## Crystals that contain beryllium: mean nearest-neighbour distance, elastic constant C12 and elastic constant C44

The table below gives the mean nearest-neighbour distance, elastic constant C12 and elastic constant C44 for 10 crystals that contain beryllium. All numbers come from r2SCAN calculations run in the unnamed plane-wave code.

| crystal | mean nearest-neighbour distance (Å) | C12 (GPa) | C44 (GPa) |
|---|---|---|---|
| BeCdHgSe3 (P3m1) | 2.4382 | 39.00 | 15.14 |
| BeTeO4 (I-4) | 1.6553 | −10.15 | 19.25 |
| Be2CdHgS4 (P3m1) | 2.2412 | 46.61 | 25.15 |
| ZnBe3SeS3 (R3m) | 2.1585 | 47.71 | 46.42 |
| MgBe3O4 (P3m1) | 1.6529 | 109.85 | 50.59 |
| BePd (CsCl type) | 2.4359 | 153.75 | 85.97 |
| MgBe3 (P-6m2) | 2.3523 | 52.12 | 96.50 |
| TiBeCo2 (Heusler) | 2.4000 | 128.44 | 130.90 |
| ZrBe5 (P6/mmm) | 2.2511 | 83.16 | 170.24 |
| HfBe5 (P6/mmm) | 2.2323 | 84.01 | 175.23 |

The table spans values of the mean nearest-neighbour distance from 1.6529 Å to 2.4382 Å. The top value is found for BeCdHgSe3. The bottom value is found for MgBe3O4. The mean nearest-neighbour distance does not show a clear connection to the elastic constant C12 here. BeTeO4 and MgBe3O4 have nearly the same mean nearest-neighbour distance, 1.6553 Å and 1.6529 Å. Their elastic constant C12, however, is clearly different: −10.15 GPa against 109.85 GPa.